### Table of minimum direct gaps for crystals of two elements

This table gives the minimum direct gaps of 8 crystals of two elements. The values come from LDA calculations run in PySCF. Atomic positions and cells were relaxed beforehand with rVV10. The mean atomic mass was taken from the formula, not from the calculations.

```
crystal,minimum direct gap (eV),mean atomic mass (u)
BN (P-6m2),4.25,12.4
AlN (P-6m2),2.09,20.5
MgCl2 (CdI2 type),4.85,31.7
GeS (Pnma),1.24,52.3
SnS (Pnma),0.98,75.4
Sb2Se3 (Pnma),0.71,96.1
WSe2 (P6_3/mmc),1.42,113.9
WTe2 (R3m),0.96,146.3
```

Crystals with a larger minimum direct gap mostly have a lower mean atomic mass. This is a tendency, and exceptions occur. WSe2 and SnS go against this tendency. WSe2 has the larger minimum direct gap of the two (1.42 eV against 0.98 eV). Yet its mean atomic mass is higher (113.9 u against 75.4 u). The largest value of the minimum direct gap is 4.85 eV, for MgCl2. The smallest is 0.71 eV, for Sb2Se3.